**Minimum direct gap and mean nearest-neighbour distance computed for films with (010) faces**

The table listed the minimum direct gap and mean nearest-neighbour distance of 11 films with (010) faces, calculated with PBEsol in VASP.

```
crystal         crystal structure    film  minimum direct gap (eV)  mean nearest-neighbour distance (Å)
BaSn2PbS4(010)               C2/m  10.5 Å                      0.9                               2.6921
AlGaInAs3(010)               Imm2  10.3 Å                      1.0                               2.4802
GaIn2As2P(010)                 Cm   8.3 Å                      1.1                               2.4439
AlInAsP(010)                   Cc   8.2 Å                      1.6                               2.4206
AlInB2Sb4(010)                 Cm   4.0 Å                      1.0                               2.3302
ScInN2(010)                Pmc2_1   6.1 Å                      1.7                               2.0442
ZrHfO4(010)                P2_1/c   7.3 Å                      3.7                               2.0030
Mg3ZnO4(010)                 C2/m   6.0 Å                      1.5                               1.9940
HfTiO4(010)                    Pc  15.8 Å                      3.3                               1.9013
AlGa2N3(010)                 Imm2  14.2 Å                      2.2                               1.8915
ZrTiO4(010)                P2_1/m   5.8 Å                      4.0                               1.8555
```

The minimum direct gap ranged from 0.9 eV for BaSn2PbS4(010) to 4.0 eV for ZrTiO4(010). The crystals with the larger mean nearest-neighbour distance generally had the smaller minimum direct gap. Compared with Mg3ZnO4(010), ScInN2(010) had a larger mean nearest-neighbour distance, 2.0442 Å against 1.9940 Å, but a larger minimum direct gap, 1.7 eV against 1.5 eV, contrary to the tendency. The mean nearest-neighbour distance was almost equal for ZrHfO4(010) (2.0030 Å) and Mg3ZnO4(010) (1.9940 Å), whereas the minimum direct gap was distinctly different (3.7 eV and 1.5 eV).